Here we look at 13 crystals of four elements. Their formation energy and volume per atom were calculated in SIESTA with revPBE, and the table below shows the results.

| crystal | structure | formation energy (eV/atom) | volume per atom (Å³) |
|---|---|---|---|
| Al3In3Co2Au2 | Pm | -0.134 | 18.652 |
| CoPdPt2Si4 | Pm | -0.578 | 14.581 |
| ZnInSiN3 | Cc | -0.465 | 12.431 |
| CoNi2PtSi4 | Pm | -0.518 | 13.109 |
| Na2AgSbO4 | P-6m2 | -0.893 | 16.348 |
| Al2CuPt2Ir | P-4m2 | -0.279 | 17.484 |
| Co3PdSi2Ge2 | Pm | -0.283 | 13.620 |
| Li2AlAuN2 | Pmn2_1 | -0.404 | 12.375 |
| Ba3Sr3Sn2S2 | P-4m2 | -1.128 | 40.586 |
| Ni2Pt2Si3Ge | Pm | -0.464 | 14.501 |
| SrTaZnO4 | I4mm | -2.263 | 14.682 |
| PdIr3Si3Ge | Pm | -0.577 | 15.267 |
| Ta2NbVC2 | P3m1 | -0.579 | 13.457 |

As for the formation energy, the two ends of the range are marked by Al3In3Co2Au2 with -0.134 eV/atom and by SrTaZnO4 with -2.263 eV/atom. A plot of the formation energy against the volume per atom would show the points scattered without a clear trend. The 3 crystals that contain aluminium have a mean formation energy of -0.272 eV/atom, while the others average -0.775 eV/atom. Ni2Pt2Si3Ge and SrTaZnO4 have nearly equal volumes per atom, 14.501 Å³ and 14.682 Å³, yet quite different formation energies, -0.464 eV/atom and -2.263 eV/atom.

Whether all of these crystals can be made is not something these calculations reveal, and some exist only on paper.